Computed mean nearest-neighbour distance and density in a set of crystals of space group Imm2 that contain oxygen

Listed here are 14 crystals of space group Imm2 that contain oxygen together with their mean nearest-neighbour distance and density. The values were computed with SevenNet-l3i5 in SevenNet. Unlike the other columns, the mean atomic mass was not calculated but derived from the formula.

```
crystal,mean nearest-neighbour distance (Å),density (g/cm³),mean atomic mass (u)
LiNO2,1.5073,2.0,13.24
NaLaZr2O6,2.1673,5.2,44.03
Hf2Si4SnPbO16,1.8487,7.0,43.80
NbVO4,1.9045,3.0,34.64
BaTiSnPbO6,2.0658,6.5,60.71
Cd6SiGeO2,2.4505,7.0,80.72
Zn2CdO3,2.0364,5.8,48.53
Sr2RuS2O2,2.3160,4.8,53.20
Ba3SrNi4O8,2.1120,5.8,53.90
Ti3SiO4,2.0959,4.6,29.46
Sr6SiGeO2,2.6908,4.2,65.84
HfSi2GeO8,1.8148,6.2,36.27
HfSiGeSnO8,1.8803,6.8,43.83
SiGeSn2O8,1.8743,6.0,38.84
```

The largest mean nearest-neighbour distance in the table is that of Sr6SiGeO2, at 2.6908 Å, and the smallest is that of LiNO2, at 1.5073 Å. The data show that a larger mean nearest-neighbour distance is usually found alongside a higher mean atomic mass. An exception is found in Hf2Si4SnPbO16 and Ti3SiO4: the mean atomic mass of Hf2Si4SnPbO16 is higher (43.80 u against 29.46 u), but its mean nearest-neighbour distance of 1.8487 Å is smaller than the 2.0959 Å of Ti3SiO4.